# A table of minimum direct gap and electron affinity for films that contain magnesium

Using PBE as implemented in VASP 6.6.1, we computed the minimum direct gap and electron affinity of 10 films that contain magnesium, and the table shows them side by side.

| crystal | crystal structure | film | minimum direct gap (eV) | electron affinity (eV) |
|---|---|---|---|---|
| MgCdO2(110) | P4/mmm | 6.9 Å | 1.794 | 3.86 |
| MgCdSeS(11-20) | P3m1 | 6.3 Å | 2.263 | 3.72 |
| Mg3CdO4(010) | Cm | 8.4 Å | 2.001 | 3.61 |
| MgSnO3(0001) | R-3 | 19.0 Å | 2.787 | 3.44 |
| MgWO4(001) | P2/c | 5.0 Å | 4.405 | 3.37 |
| Mg4Te3Se(11-20) | P3m1 | 9.0 Å | 2.578 | 3.35 |
| MgF2(100) | – | 9 Å, F at the surface | 6.496 | 3.14 |
| MgZnO2(100) | C2/m | 12.9 Å | 2.280 | 3.04 |
| MgBeO2(11-20) | P3m1 | 4.5 Å | 3.268 | 2.19 |
| ScAlMgO4(11-20) | R3m | 4.9 Å | 3.312 | 2.13 |

A larger electron affinity generally goes with a smaller minimum direct gap here, although individual crystals may not follow it. One pair that goes against it is MgWO4(001) and MgZnO2(100). Although MgWO4(001) has the larger electron affinity, 3.37 eV compared with 3.04 eV, its minimum direct gap of 4.405 eV is larger than the 2.280 eV of MgZnO2(100). Comparing MgF2(100) with MgBeO2(11-20) gives one more exception. The larger electron affinity belongs to MgF2(100), at 3.14 eV against 2.19 eV, but its minimum direct gap of 6.496 eV is still larger than the 3.268 eV of MgBeO2(11-20).